## Table of effective hole mass, elastic constant C13 and electronic permittivity: crystals that contain arsenic

This table collects 11 crystals that contain arsenic. Their effective hole mass, elastic constant C13 and electronic permittivity were calculated with VASP 6.6.1 at the PBEsol level.

| crystal | hole mass (mₑ) | C13 (GPa) | electronic relative permittivity |
|---|---|---|---|
| CaMg2As2 (P-3m1) | 0.230 | 27.34 | 9.152 |
| Mg3AsP (P-3m1) | 0.233 | 31.73 | 10.120 |
| Al3AsP2 (I-4m2) | 0.305 | 62.20 | 8.716 |
| LiAl3As2Se2 (P-4m2) | 0.401 | 36.74 | 6.993 |
| Ca2AsI (R-3m) | 0.545 | 19.22 | 6.572 |
| Ca2AsCl (R-3m) | 0.561 | 20.80 | 6.145 |
| PbAs2O6 (P-31m) | 0.611 | 67.23 | 4.555 |
| Au3AsS3 (R3c) | 0.752 | 32.64 | 12.004 |
| Na3AsS4 (P-42_1c) | 0.943 | 15.96 | 4.761 |
| YAsO3 (R3m) | 2.258 | 51.08 | 3.491 |
| SrAs2O6 (P-31m) | 3.306 | 57.62 | 3.533 |

If you compare elastic constant C13 with electronic permittivity row by row, no consistent trend shows up. Of the crystals in the table, 3 contain oxygen. Their mean elastic constant C13 is 58.64 GPa, while the rest average 30.83 GPa. If you sort by elastic constant C13, PbAs2O6 comes out on top with 67.23 GPa, while Na3AsS4 sits at the bottom with 15.96 GPa.